Calculated band gap, electron affinity and ionisation energy of films with (010) faces

Below are the band gap, electron affinity and ionisation energy of 6 films with (010) faces. All values were calculated with PBEsol+D3, using SIESTA. The geometries come from an earlier relaxation with r2SCAN.

| crystal | crystal structure | film | band gap (eV) | electron affinity (eV) | ionisation energy (eV) |
|---|---|---|---|---|---|
| Al2PN(010) | Cm | 15.6 Å | 2.241 | 3.129 | 5.4 |
| Mg3ZnCd2Te6(010) | Cm | 6.8 Å | 2.060 | 3.320 | 5.4 |
| LaAsTe(010) | Pnma | 8.3 Å | 0.685 | 3.394 | 4.1 |
| La3SiI5(010) | P-1 | 8.7 Å | 0.556 | 3.470 | 4.0 |
| Zn5HgTe6(010) | Cm | 13.0 Å | 1.472 | 3.689 | 5.2 |
| GaIn4Sb3As2(010) | Cm | 6.7 Å | 0.305 | 4.375 | 4.7 |

A larger electron affinity generally goes with a smaller band gap. An exception: Zn5HgTe6(010), with a larger electron affinity than LaAsTe(010) (3.689 eV against 3.394 eV), has a band gap of 1.472 eV, which is larger than the 0.685 eV of LaAsTe(010). The electron affinity ranges from 3.129 eV for Al2PN(010) to 4.375 eV for GaIn4Sb3As2(010).